For 10 crystals that contain niobium, we calculated the minimum direct gaps with PBE in FLEUR MaX-R8.1, and the results are collected below. For the structures, we used geometries relaxed with PBEsol. The mean atomic mass is not a calculated result. It follows directly from the chemical formula.

```
crystal	mean atomic mass (u)	minimum direct gap (eV)
ScNbPb2O6 (Fm-3m)	64.8	2.631
Ba2LaNbO6 (C2/m)	60.2	3.322
AgNbO3 (cubic perovskite)	49.8	1.646
K2TaNbO6 (Pmm2)	44.8	2.070
YNbO4 (P-4m2)	41.0	2.150
ScNbO4 (P-4m2)	33.6	2.227
ScNbO4 (I-4m2)	33.6	2.385
NaNbO3 (Cmcm)	32.8	1.867
Li2NbSbO6 (R-3)	32.5	3.331
LiNbO3 (R-3c)	29.6	2.694
```

Knowing the mean atomic mass of a crystal in this table tells one little about its minimum direct gap. The minimum direct gap ranges from 1.646 eV for AgNbO3 up to 3.331 eV for Li2NbSbO6. NaNbO3 and Li2NbSbO6 have almost the same mean atomic mass (32.8 u and 32.5 u), but their minimum direct gap differs clearly: 1.867 eV against 3.331 eV.